Overview of distance to the site's neighbours and maximum gap near the Fermi level in point defects in crystals that contain carbon

The table lists the distance to the site's neighbours and maximum gap near the Fermi level of 11 point defects in crystals that contain carbon, calculated with PBE in GPAW.

| crystal | crystal structure | defect | mean distance to neighbours (Å) | max. gap near the Fermi level (eV) |
|---|---|---|---|---|
| LiC | Immm | 6.25% Mg, −1.5% biaxial strain in the (100) plane | 2.17 | 3.087 |
| NaLiC2 | Imm2 | Ca-doped, cell of 32 atoms | 2.54 | 2.994 |
| SiC7 | P-43m | P-doped, cell of 32 atoms | 1.87 | 2.112 |
| SiC | P6_3mc | 6.25% N, −1.5% biaxial strain in the (0001) plane | 1.92 | 1.700 |
| Si5SnC6 | Cm | P-doped, cell of 24 atoms | 2.25 | 1.676 |
| SnC | zinc blende | 25% B | 1.75 | 1.095 |
| Al4C3 | C2/m | Pb-doped, +1.2% biaxial strain in the (11-20) plane, cell of 28 atoms | 2.23 | 1.013 |
| GeC | zinc blende | As-doped, cell of 32 atoms | 2.34 | 0.943 |
| VGaC2 | R3m | Hf-doped, cell of 28 atoms | 2.17 | 0.645 |
| C | – | 3.12% P, sheet | 1.76 | 0.423 |
| TiSiC2 | P6_3mc | 25% Sb | 2.15 | 0.410 |

Of all entries, LiC with 6.25% Mg has the largest maximum gap near the Fermi level, 3.087 eV, and TiSiC2 with 25% Sb the smallest, 0.410 eV. Sorting by distance to the site's neighbours gives no clear order in maximum gap near the Fermi level. In distance to the site's neighbours, LiC with 6.25% Mg and TiSiC2 with 25% Sb are close, at 2.17 Å and 2.15 Å, yet in maximum gap near the Fermi level they are well apart, at 3.087 eV and 0.410 eV.